We calculate the formation energy, band gap and volume per atom of 11 crystals of space group C2/m that contain oxygen with PBE+D3(BJ), running CP2K 2026.2, and collect the results in this table.

```
crystal,formation energy (eV/atom),band gap (eV),volume per atom (Å³)
CsLuS2O8,-2.0849,5.55,18.3
Li2MgGeO4,-2.1684,3.27,9.0
In2Si2O7,-2.2490,2.68,12.3
Li2ZnGeO4,-1.8201,2.38,9.1
AlInO3,-2.2877,2.34,12.1
Li2CdGeO4,-1.6907,1.85,10.4
ZnGeO3,-1.5084,1.24,10.8
HgBiO2,-0.7366,0.97,19.7
Sr2SnPbO6,-2.0225,0.96,14.5
Bi4SbBrO4,-0.8217,0.00,20.5
Bi4AsBrO4,-0.8344,0.00,19.5
```

Nearly equal band gaps (0.97 eV for HgBiO2, 0.96 eV for Sr2SnPbO6) go with clearly different formation energies (-0.7366 eV/atom and -2.0225 eV/atom). In most cases, a crystal whose band gap is larger has a lower formation energy. CsLuS2O8 and AlInO3 run against this tendency: CsLuS2O8 has the larger band gap (5.55 eV against 2.34 eV), yet its formation energy is higher (-2.0849 eV/atom against -2.2877 eV/atom). Averaged over the 3 crystals that contain bismuth, the band gap comes to 0.32 eV. The other crystals give a mean of 2.53 eV.